**Net spin moments per atom of crystals that contain titanium**

This table holds net spin moments per atom for 8 crystals that contain titanium. The calculations used RPBE as implemented in SIESTA. Geometries were taken from an earlier relaxation with PBEsol. The mean atomic mass is not a calculated result. It follows from the formula.

```
crystal     structure  net moment per atom (μB)  mean atomic mass (u)
Hf2TiTaO8          P2                      0.07                 59.48
SrCaTiMnO6       Pmmm                      0.30                 32.65
Hf2TiNbO8          P2                      0.07                 52.15
TiVO4            Cmmm                      0.17                 27.13
TiCrN2           P3m1                      0.57                 31.97
TiTa2NbCo8        R3m                      0.11                 81.18
TiNbO4          P-4m2                      0.16                 34.13
Hf2TiVO8           P2                      0.08                 48.65
```

The mean net spin moment per atom is 0.07 μB for the 3 crystals that contain hafnium and 0.26 μB for the rest. The net spin moment per atom and the mean atomic mass mostly run against each other: a larger net spin moment per atom usually means a lower mean atomic mass. TiTa2NbCo8 is an exception. Its net spin moment per atom is larger than that of Hf2TiNbO8 (0.11 μB against 0.07 μB), but its mean atomic mass is higher (81.18 u against 52.15 u).